Volume per atom and density computed for crystals of space group R-3c

We calculate the volume per atom and density of 6 crystals of space group R-3c with SevenNet-l3i5 in SevenNet, and the following table reports the results. The calculations do not produce the mean atomic mass. We obtain it from the formula.

```
crystal  mean atomic mass (u)  volume per atom (Å³)  density (g/cm³)
LuScO3                  53.58                13.398              6.6
KBiO3                   59.21                15.502              6.3
CoH3                    15.49                 5.257              4.9
CaGeO3                  32.14                14.980              3.6
CaSiO3                  23.23                14.329              2.7
CaCO3                   20.02                12.710              2.6
```

On the whole, the mean atomic mass grows with the volume per atom, although the trend admits exceptions. One exception concerns CaGeO3 and LuScO3: CaGeO3 has the larger volume per atom, 14.980 Å³ compared with 13.398 Å³, but its mean atomic mass, 32.14 u, is lower than the 53.58 u of LuScO3. The volume per atom spans a range from 5.257 Å³ for CoH3 to 15.502 Å³ for KBiO3.